The following table holds calculated defect formation energy and gap between filled and empty levels for 10 point defects in crystals that contain oxygen. VASP was used with r2SCAN for all of them.

| crystal | crystal structure | defect | defect formation energy (eV) | gap between filled and empty levels (eV) |
|---|---|---|---|---|
| Ga3InO6 | Cm | In-on-Ga antisite (site 2 of 3), cell of 30 atoms | 1.45 | 2.52 |
| Li7NbO6 | R3 | Li vacancy (site 2 of 3), cell of 27 atoms | 4.05 | 0.34 |
| Sr2PdO3 | Immm | Pd interstitial, cell of 31 atoms | 3.60 | 0.21 |
| SiGe3O8 | C2/m | Ge-on-Si antisite, cell of 48 atoms | 3.14 | 3.16 |
| Mg2Al3GaO8 | R-3m | Ga-on-Mg antisite, cell of 28 atoms | 4.78 | 0.00 |
| MgGa2O4 | Imma | Ga-on-Mg antisite, cell of 28 atoms | 4.05 | 0.00 |
| BiVO4 | I4_1/a | Bi vacancy, cell of 23 atoms | 7.72 | 0.53 |
| Ca3GeO | Imma | Ca vacancy (11-fold site), cell of 29 atoms | 2.24 | 0.00 |
| Mg2ZnCdO4 | Pm | Cd interstitial, cell of 33 atoms | 3.25 | 1.09 |
| WO3 | P4/ncc | H interstitial, cell of 33 atoms | −0.28 | 0.00 |

In this table the defect formation energy and the gap between filled and empty levels show no clear relation.

We consider neutral defects only. The defect energies refer to exchange of atoms with the pure elements.